For 7 films that contain cadmium, the table gives electron affinity, minimum direct gap and surface energy as calculated with PBE in VASP 6.6.1.

| crystal | crystal structure | film | electron affinity (eV) | minimum direct gap (eV) | surface energy (J/m²) |
|---|---|---|---|---|---|
| BaCd2P2(10-11) | P-3m1 | 3.4 Å | 2.71 | 1.2 | 0.4 |
| Cd3TeSe2(11-20) | P3m1 | 9.0 Å | 4.26 | 1.3 | 0.2 |
| Cd3TeSeS(100) | Imm2 | 8.9 Å | 4.27 | 1.2 | 0.2 |
| MgZnCd2S2O2(110) | Amm2 | 8.7 Å | 4.35 | 1.3 | 0.7 |
| CdHgS2(11-20) | R3m | 8.4 Å | 4.66 | 1.1 | 0.2 |
| Cd2SnO4(010) | Pbam | 5.1 Å | 4.72 | 0.9 | 0.8 |
| Zn2CdO3(100) | C2 | 10.2 Å | 4.89 | 0.7 | 0.8 |

On the whole, the crystals with a larger electron affinity are those with a smaller minimum direct gap, with some exceptions. Against the trend, the minimum direct gap of MgZnCd2S2O2(110) (1.3 eV) is larger than that of BaCd2P2(10-11) (1.2 eV), even though the electron affinity of MgZnCd2S2O2(110) is larger, 4.35 eV against 2.71 eV. Taking the 3 crystals that contain oxygen as one group, their mean minimum direct gap is 1.0 eV, against 1.2 eV for the rest.